We calculated the mean nearest-neighbour distance and band gap of 8 crystals of two elements with AM05+U, using VASP, and collected the results in the table. You can get the mean atomic mass from the formula alone, without any calculation of the crystal.

```
crystal    structure  mean atomic mass (u)  mean nearest-neighbour distance (Å)  band gap (eV)
SiO2          P3_121                    20                                 1.62            5.8
HfO2          P3_121                    70                                 1.94            4.7
ZnS              R3m                    49                                 2.31            2.7
BeSe     zinc blende                    44                                 2.23            2.5
Gd2O3          P-4m2                    72                                 2.30            1.5
Fe3O4          Fd-3m                    33                                 1.93            0.0
In2O3          P-4m2                    56                                 2.20            0.0
ErGa3     Cu3Au type                    94                                 2.95            0.0
```

In most cases a crystal with a higher mean atomic mass than another also has a larger mean nearest-neighbour distance. One pair that goes against it is HfO2 (mean atomic mass 70 u, mean nearest-neighbour distance 1.94 Å) and ZnS (mean atomic mass 49 u, mean nearest-neighbour distance 2.31 Å). HfO2 has the higher mean atomic mass, yet its mean nearest-neighbour distance is smaller. Among these crystals, SiO2 has the smallest mean nearest-neighbour distance (1.62 Å) and ErGa3 the largest (2.95 Å).